## Crystals that contain platinum, Poisson's ratio and elastic constant C33

Here are 9 crystals that contain platinum. Their Poisson's ratio and elastic constant C33 were calculated with PET-OMat-S in UPET. The mean atomic mass is not a computed result, it follows from the formula.

| crystal | structure | mean atomic mass (u) | Poisson's ratio | C33 (GPa) |
|---|---|---|---|---|
| Na2Pt | P6_3/mmc | 80.4 | 0.34 | 47 |
| Al6CoAg4Pt | P4/mmm | 70.6 | 0.41 | 108 |
| Y2Pt2SiTe | R3m | 120.6 | 0.34 | 133 |
| Zn3Pt2 | P6_3/mmc | 117.3 | 0.42 | 193 |
| Al6CoPtRh4 | P4/mmm | 69.0 | 0.33 | 218 |
| Cu6Pt | R-3m | 82.3 | 0.34 | 247 |
| PtWMo2 | P4/mmm | 142.7 | 0.34 | 309 |
| TaPt | P4/nmm | 188.0 | 0.34 | 325 |
| NiPt2Os | P4/mmm | 159.8 | 0.32 | 383 |

The highest elastic constant C33 belongs to NiPt2Os (383 GPa) and the lowest to Na2Pt (47 GPa). Crystals with a higher elastic constant C33 mostly have a higher mean atomic mass too. Compare Al6CoPtRh4 and Na2Pt: the elastic constant C33 of Al6CoPtRh4 is higher (218 GPa against 47 GPa), while its mean atomic mass is lower (69.0 u against 80.4 u). Y2Pt2SiTe and Cu6Pt go against the trend too. The elastic constant C33 is higher for Cu6Pt (247 GPa against 133 GPa), but the mean atomic mass of Cu6Pt is lower (82.3 u against 120.6 u).